Calculated values of distance to the site's neighbours and maximum atomic spin moment for 6 lanthanum-doped crystals that contain oxygen follow. Method: PBE. Program: VASP.

| crystal | crystal structure | defect | mean distance to neighbours (Å) | max. spin moment of an atom (μB) |
|---|---|---|---|---|
| BiFeO3 | R3c | La-doped, cell of 30 atoms | 2.38 | 3.8 |
| Hf2NbRuO8 | Cmm2 | La-doped, cell of 24 atoms | 2.35 | 1.3 |
| Mg2Zr3O8 | P6_3mc | La-doped, cell of 26 atoms | 2.38 | 0.4 |
| HfO2 | P4_2/nmc | La-doped, +0.75% biaxial strain in the (001) plane, cell of 24 atoms | 2.40 | 0.1 |
| ZrHfO4 | P-4m2 | La-doped, cell of 24 atoms | 2.41 | 0.1 |
| ZrO2 | P4_2/nmc | La-doped, cell of 24 atoms | 2.40 | 0.1 |

Of the listed crystals, 3 contain zirconium. Their mean maximum atomic spin moment is 0.2 μB, against 1.7 μB for the remainder. In most cases, the distance to the site's neighbours is smaller where the maximum atomic spin moment is larger. Compare La-doped BiFeO3 and La-doped Hf2NbRuO8: maximum atomic spin moment 3.8 μB against 1.3 μB, distance to the site's neighbours 2.38 Å against 2.35 Å. Despite the larger maximum atomic spin moment, La-doped BiFeO3 has the larger distance to the site's neighbours.